This entry collects 9 point defects in crystals that contain cadmium. For each one, the maximum gap near the Fermi level and maximum shift of a host atom were calculated with r2SCAN, and the runs were done in VASP.

```
crystal     crystal structure                                                defect  max. gap near the Fermi level (eV)  max. shift of a host atom (Å)
CdZnS2                   P3m1                     Zn interstitial, cell of 37 atoms                                 1.0                           0.13
Cd8SeS7                  Cmmm             S vacancy (site 2 of 3), cell of 31 atoms                                 0.2                           0.14
Cd6Te2Se3S               P3m1     Se-on-Cd antisite (site 1 of 6), cell of 36 atoms                                 0.5                           0.15
MgZn2Cd3O6               P3m1                   Cd-on-Mg antisite, cell of 48 atoms                                 0.4                           0.20
MgCd4Te4Se                 Cm            Cd vacancy (site 2 of 4), cell of 29 atoms                                 1.6                           0.28
Be3CdSeS3                P3m1                     Be interstitial, cell of 33 atoms                                 1.4                           0.29
MgCdS2                  I-42d                      H interstitial, cell of 33 atoms                                 2.4                           0.38
MgCd3Se2S2               Cmm2                     Cd interstitial, cell of 33 atoms                                 1.2                           0.38
MgZnCd3Te5                R3m  Te vacancy (next to 3 Cd and 1 Mg), cell of 29 atoms                                 1.5                           0.86
```

The largest maximum shift of a host atom in the table belongs to the Te vacancy in MgZnCd3Te5, at 0.86 Å. At the other end, the Zn interstitial in CdZnS2 has the smallest maximum shift of a host atom, at 0.13 Å. As a rough rule in this set, the larger the maximum shift of a host atom, the larger the maximum gap near the Fermi level, with some pairs breaking the pattern. Compare the Cd interstitial in MgCd3Se2S2 with the Cd vacancy in MgCd4Te4Se. The maximum shift of a host atom is 0.38 Å for the Cd interstitial in MgCd3Se2S2 and 0.28 Å for the Cd vacancy in MgCd4Te4Se, so the Cd interstitial in MgCd3Se2S2 has the larger maximum shift of a host atom. Even so, its maximum gap near the Fermi level is smaller: 1.2 eV against 1.6 eV. For the 5 entries that contain magnesium, the maximum shift of a host atom averages 0.42 Å. For all other entries the average is 0.18 Å.